## Calculated effective electron mass and minimum direct gap of crystals that contain oxygen

The table below lists the effective electron mass and minimum direct gap of 7 crystals that contain oxygen, which I calculated with revTPSS in VASP. Prior to these calculations, the crystal structures were relaxed with r2SCAN. Unlike the other columns, the mean atomic mass was not calculated but obtained from the formula.

| crystal | structure | electron mass (mₑ) | minimum direct gap (eV) | mean atomic mass (u) |
|---|---|---|---|---|
| VAgO3 | R-3 | 2.3 | 1.5 | 41 |
| TiSiO4 | P321 | 2.3 | 3.8 | 23 |
| AgPO3 | R-3 | 0.4 | 1.2 | 37 |
| AlFe2BiO6 | R3 | 1.6 | 0.9 | 44 |
| KCaCO3F | P-6m2 | 0.6 | 4.8 | 23 |
| AgNbO3 | R-3 | 1.7 | 2.3 | 50 |
| SiGeO4 | P321 | 0.6 | 4.2 | 27 |

Crystals with a higher mean atomic mass tend to have a smaller minimum direct gap, although the trend is not without exceptions. This does not hold for AgNbO3 and AgPO3. Although the mean atomic mass of AgNbO3 is higher (50 u compared with 37 u), its minimum direct gap of 2.3 eV is larger than the 1.2 eV of AgPO3. I obtain the largest minimum direct gap for KCaCO3F, with 4.8 eV, and the smallest for AlFe2BiO6, with 0.9 eV. I find a mean minimum direct gap of 1.7 eV for the 3 crystals that contain silver, and 3.4 eV for the rest.